## Results for hydrogen interstitials: gap between filled and empty levels and maximum atomic spin moment

The table lists the gap between filled and empty levels and maximum atomic spin moment of 11 hydrogen interstitials, calculated with r2SCAN in the unnamed plane-wave code. Structural relaxation had been done separately, with PBEsol.

```json
[
  {"crystal": "Na2Cu2TeO6", "crystal structure": "C2/m", "defect": "H interstitial, cell of 34 atoms", "gap between filled and empty levels (eV)": 0.065, "max. spin moment of an atom (μB)": 0.6},
  {"crystal": "Ca2Ti2MnO8", "crystal structure": "C2/m", "defect": "H interstitial, cell of 27 atoms", "gap between filled and empty levels (eV)": 0.170, "max. spin moment of an atom (μB)": 2.9},
  {"crystal": "Co3O4", "crystal structure": "Fd-3m", "defect": "H interstitial, cell of 29 atoms", "gap between filled and empty levels (eV)": 0.000, "max. spin moment of an atom (μB)": 2.3},
  {"crystal": "CsRb3H4", "crystal structure": "Pm-3m", "defect": "H interstitial, cell of 33 atoms", "gap between filled and empty levels (eV)": 0.427, "max. spin moment of an atom (μB)": 0.0},
  {"crystal": "MgF2", "crystal structure": "P4_2/mnm", "defect": "H interstitial, cell of 25 atoms", "gap between filled and empty levels (eV)": 3.373, "max. spin moment of an atom (μB)": 0.6},
  {"crystal": "SrCu2S2", "crystal structure": "I4/mmm", "defect": "H interstitial, cell of 46 atoms", "gap between filled and empty levels (eV)": 0.185, "max. spin moment of an atom (μB)": 0.2},
  {"crystal": "HfSiO4", "crystal structure": "I4_1/a", "defect": "H interstitial, cell of 25 atoms", "gap between filled and empty levels (eV)": 0.000, "max. spin moment of an atom (μB)": 0.2},
  {"crystal": "ZrHfGeSnO8", "crystal structure": "I-4", "defect": "H interstitial, cell of 25 atoms", "gap between filled and empty levels (eV)": 1.969, "max. spin moment of an atom (μB)": 0.6},
  {"crystal": "C", "crystal structure": "diamond", "defect": "H interstitial, cell of 55 atoms", "gap between filled and empty levels (eV)": 0.176, "max. spin moment of an atom (μB)": 0.1},
  {"crystal": "GaCuW2O8", "crystal structure": "P2", "defect": "H interstitial, cell of 25 atoms", "gap between filled and empty levels (eV)": 0.110, "max. spin moment of an atom (μB)": 0.4},
  {"crystal": "Na3VO4", "crystal structure": "I-42m", "defect": "H interstitial, +2.4% biaxial strain in the (001) plane, cell of 33 atoms", "gap between filled and empty levels (eV)": 0.979, "max. spin moment of an atom (μB)": 0.6}
]
```

The values showed no evident connection between gap between filled and empty levels and maximum atomic spin moment.